Here we collect 10 sheets that contain tungsten. For each, the layer spacing, ionisation energy and mean nearest-neighbour distance were calculated with rVV10, using the unnamed code.

| crystal | form | layer spacing (Å) | ionisation energy (eV) | mean nearest-neighbour distance (Å) |
|---|---|---|---|---|
| WMoO6 | 2 layers | 7.15 | 8.849 | 1.79 |
| HfW2O8 | 2 layers | 5.90 | 9.034 | 1.81 |
| ZnWO4 | 2 layers | 6.37 | 7.671 | 1.87 |
| Ag2WSe4 | 2 layers | 5.23 | 5.271 | 2.48 |
| WMoTe2S2 | 2 layers | 6.93 | 5.052 | 2.54 |
| WMoSe4 | 2 layers | 6.59 | 5.191 | 2.57 |
| WSe2 | 5 layers | 6.62 | 4.996 | 2.57 |
| WMoTe3S | 2 layers | 7.16 | 5.245 | 2.60 |
| WMoTe4 | 3 layers | 7.12 | 4.856 | 2.77 |
| WTe2 | 4 layers | 7.16 | 4.764 | 2.77 |

The ionisation energy ranges from 4.764 eV for WTe2 up to 9.034 eV for HfW2O8. There is a general tendency for the ionisation energy to be lower in crystals whose mean nearest-neighbour distance is larger. Not every pair follows this. Although WMoTe3S has a larger mean nearest-neighbour distance than WMoTe2S2 (2.60 Å against 2.54 Å), its ionisation energy is higher (5.245 eV against 5.052 eV). Averaged over the 3 crystals that contain oxygen, the ionisation energy is 8.518 eV, compared with 5.054 eV for the remaining crystals.